Each row of the table is one of 11 point defects in crystals that contain gallium, and the columns give the maximum atomic spin moment and maximum gap near the Fermi level. These values were obtained by calculation with PW91 in SIESTA 5.4.2. The structures used here were relaxed beforehand with PBEsol, another method.

| crystal | crystal structure | defect | max. spin moment of an atom (μB) | max. gap near the Fermi level (eV) |
|---|---|---|---|---|
| GaS | – | Cd-doped, sheet, cell of 36 atoms | 0.2 | 2.01 |
| GaTe | – | Ga-on-Te antisite, sheet, cell of 36 atoms | 0.2 | 0.88 |
| GaAlP2 | R3m | Sn-doped, +4.5% biaxial strain in the (0001) plane, cell of 28 atoms | 0.3 | 0.37 |
| Al2GaInO6 | Cm | Pb-doped, cell of 40 atoms | 0.3 | 1.02 |
| AlGa2N3 | Cm | Al interstitial, cell of 37 atoms | 0.3 | 1.25 |
| ScGaIn2O6 | R3 | In vacancy (site 2 of 2), cell of 39 atoms | 0.4 | 2.38 |
| ZnGa2O4 | spinel | Au-doped, cell of 28 atoms | 0.5 | 0.83 |
| AlGa2InO6 | Cm | Ga vacancy (6-fold site), cell of 29 atoms | 0.6 | 1.57 |
| Sc2Zn2GaInO8 | Cm | Sc vacancy (site 1 of 2), cell of 27 atoms | 0.6 | 1.51 |
| AlGa3O6 | Cm | Ga vacancy (site 3 of 3), cell of 29 atoms | 0.7 | 2.46 |
| MgGaInO4 | R3m | 25% N | 0.8 | 0.57 |

The largest maximum gap near the Fermi level belongs to the Ga vacancy in AlGa3O6 (2.46 eV), the smallest to Sn-doped GaAlP2 (0.37 eV). It is worth checking whether maximum atomic spin moment and maximum gap near the Fermi level are related. In this table they show no clear connection.